For 10 point defects in crystals that contain beryllium, the distance to the site's neighbours, change in volume per atom and maximum gap near the Fermi level given below were calculated with r2SCAN using VASP.

| crystal | crystal structure | defect | mean distance to neighbours (Å) | change in volume (%) | max. gap near the Fermi level (eV) |
|---|---|---|---|---|---|
| Be4Te3Se | P-43m | As-doped, cell of 32 atoms | 2.23 | −1.917 | 2.216 |
| BeSnAs2 | I-42d | Ge-doped, cell of 32 atoms | 2.48 | −1.364 | 0.874 |
| Be3Te2S | Cc | B-doped, cell of 36 atoms | 2.02 | −1.188 | 2.204 |
| BeSiAs2 | I-42d | Ge-doped, cell of 32 atoms | 2.33 | 0.105 | 0.918 |
| BeF2 | P3_121 | 5.56% O | 1.61 | 0.651 | 5.571 |
| BeSe | zinc blende | 3.7% I | 2.52 | 1.113 | 3.118 |
| Be3CdSeS3 | P3m1 | Sb-doped, cell of 32 atoms | 2.37 | 1.832 | 0.720 |
| Be2SiGeAs4 | I-4 | Te-doped, cell of 32 atoms | 2.54 | 1.934 | 0.714 |
| BeS | zinc blende | 12.5% Br | 2.50 | 3.615 | 2.298 |
| BeCd3Se2S2 | Cmm2 | In-doped, cell of 32 atoms | 2.63 | 4.240 | 1.424 |

The change in volume per atom ranges from −1.917 % for As-doped Be4Te3Se to 4.240 % for In-doped BeCd3Se2S2. A larger distance to the site's neighbours tends to go with a larger change in volume per atom, although not in every case. Ge-doped BeSnAs2 has a larger distance to the site's neighbours than BeF2 with 5.56% O (2.48 Å against 1.61 Å), yet its change in volume per atom is smaller, at −1.364 % against 0.651 %. The distance to the site's neighbours hardly distinguishes BeSe with 3.7% I from BeS with 12.5% Br, at 2.52 Å and 2.50 Å, whereas the change in volume per atom differs clearly: 1.113 % against 3.615 %. The 4 crystals that contain sulfur have a mean change in volume per atom of 2.125 %. For the others, the mean is 0.087 %.